# Volume per atom and formation energy of crystals of four elements

The table collects SevenNet-l3i5+D3(BJ) results from SevenNet for the volume per atom and formation energy of 12 crystals of four elements. Unlike the other columns, the mean atomic mass comes directly from the formula rather than from the calculations.

```
crystal      structure  volume per atom (Å³)  formation energy (eV/atom)  mean atomic mass (u)
LaYAl2O6           R32                  10.6                      -3.403                 37.78
Sr2HfTiO6       P4/mmm                  13.0                      -3.331                 49.76
Sr3HfTiO7         I4mm                  13.9                      -3.263                 50.10
Ba2ZrTiO6        Fm-3m                  13.9                      -3.254                 50.97
Ba2ZrTiO6       P4/mmm                  14.0                      -3.240                 50.97
Ba2SrTi3O9        P4mm                  12.7                      -3.199                 43.32
TaNbAl2O8           Cm                  12.0                      -2.865                 37.98
Ba2ZrSnO6        Fm-3m                  14.8                      -2.847                 58.06
AuAsP2O7            C2                  13.2                      -1.500                 40.53
HgSbAsO6          P312                  12.7                      -1.144                 54.81
Bi2Sb2Te5Se         Cm                  31.8                      -0.207                137.85
NaAgHI            P4mm                  23.5                      -0.042                 64.69
```

The mean atomic mass mostly increases along with the volume per atom: a larger volume per atom usually comes with a higher mean atomic mass. Compared with HgSbAsO6, Sr3HfTiO7 has a larger volume per atom (13.9 Å³ against 12.7 Å³) but a lower mean atomic mass (50.10 u against 54.81 u), contrary to the trend. Bi2Sb2Te5Se has the largest volume per atom in the table (31.8 Å³), and LaYAl2O6 has the smallest volume per atom (10.6 Å³). Calculations of this kind do not show whether all of these crystals can be made, and some of them exist only on paper.